Table of formation energy and volume per atom for crystals that contain hafnium

Calculations with rev-vdW-DF2 in VASP provided the formation energy and volume per atom of the 20 crystals that contain hafnium listed here.

| crystal | formation energy (eV/atom) | volume per atom (Å³) |
|---|---|---|
| HfGeO4 (P-4m2) | −2.56 | 10.604 |
| ZrHfCl8 (P2) | −1.99 | 26.917 |
| ZrHfBrCl5 (Cm) | −1.85 | 26.554 |
| ZrHf2TiSe6S2 (Cm) | −1.39 | 23.452 |
| Hf2TiSe4S2 (P-3m1) | −1.35 | 22.709 |
| HfTiSe3S (C2/m) | −1.33 | 22.574 |
| Hf2TiSe6 (C2/m) | −1.27 | 23.770 |
| HfMoN2 (P-3m1) | −1.05 | 10.864 |
| Hf2MoTe3S3 (Cm) | −0.94 | 23.738 |
| HfNbTe3S (P3m1) | −0.77 | 26.268 |
| HfTiTe4 (P-3m1) | −0.76 | 28.033 |
| HfSnTe2S2 (P2/m) | −0.70 | 27.201 |
| HfPtMoSe6 (R3) | −0.58 | 22.360 |
| HfSn3Se8 (P-3m1) | −0.55 | 26.046 |
| HfPdTe4 (P-3m1) | −0.54 | 27.628 |
| HfTi2TaSi4 (Pmmm) | −0.43 | 15.574 |
| HfPd4Te5Se5 (P3m1) | −0.39 | 23.289 |
| HfWTe4 (P3m1) | −0.29 | 27.591 |
| HfSi4SnC4 (R3m) | −0.06 | 13.158 |
| HfSiSnC (R3m) | 0.25 | 17.707 |

The formation energy ranges from −2.56 eV/atom for HfGeO4 to 0.25 eV/atom for HfSiSnC. Within this set, knowing the formation energy of a crystal says little about its volume per atom. Of the crystals in the table, 3 contain silicon. Their mean formation energy is −0.08 eV/atom, while the others average −1.08 eV/atom.